The following table gives 10 crystals of space group P-6 together with their volume per atom, maximum zone-centre phonon frequency without LO shift and minimum optical phonon frequency, as obtained from PET-OMat-S calculations run in UPET.

<table>
<tr><th>crystal</th><th>volume per atom (Å³)</th><th>max. phonon at Γ, no LO shift (cm⁻¹)</th><th>min. optical phonon at Γ (cm⁻¹)</th></tr>
<tr><td>Ca2Hg2TeC</td><td>24.5</td><td>272.9</td><td>-107.4</td></tr>
<tr><td>Ba2MgTe3</td><td>52.4</td><td>278.3</td><td>-30.7</td></tr>
<tr><td>CaHgGeSe3</td><td>32.4</td><td>299.1</td><td>31.2</td></tr>
<tr><td>Sr2CuS3</td><td>31.2</td><td>326.4</td><td>-38.8</td></tr>
<tr><td>Si3Pb3P8</td><td>26.9</td><td>465.3</td><td>-93.9</td></tr>
<tr><td>ZrWO2</td><td>12.7</td><td>497.2</td><td>-117.0</td></tr>
<tr><td>Hf6AlBSb</td><td>19.5</td><td>498.5</td><td>85.5</td></tr>
<tr><td>ZrRuWN3</td><td>11.6</td><td>653.9</td><td>-155.7</td></tr>
<tr><td>TaRuN2</td><td>11.3</td><td>711.0</td><td>-130.0</td></tr>
<tr><td>TaNb2Cr3C6</td><td>10.9</td><td>756.6</td><td>140.7</td></tr>
</table>

Of all the crystals in the table, Ba2MgTe3 has the largest volume per atom, at 52.4 Å³, and TaNb2Cr3C6 the smallest volume per atom, at 10.9 Å³. Crystals with a higher maximum zone-centre phonon frequency without LO shift tend to have a smaller volume per atom, although the trend is not strict.

One exception is worth pointing out: CaHgGeSe3 has a higher maximum zone-centre phonon frequency without LO shift than Ca2Hg2TeC (299.1 cm⁻¹ against 272.9 cm⁻¹), but its volume per atom is larger, 32.4 Å³ compared with 24.5 Å³. Ca2Hg2TeC and Ba2MgTe3 have nearly the same maximum zone-centre phonon frequency without LO shift, 272.9 cm⁻¹ and 278.3 cm⁻¹, but clearly different values of volume per atom: 24.5 Å³ and 52.4 Å³.

A negative value in the phonon table should not be read as a real frequency below zero. It stands for an imaginary frequency, and that is a sign that the structure is unstable in this form.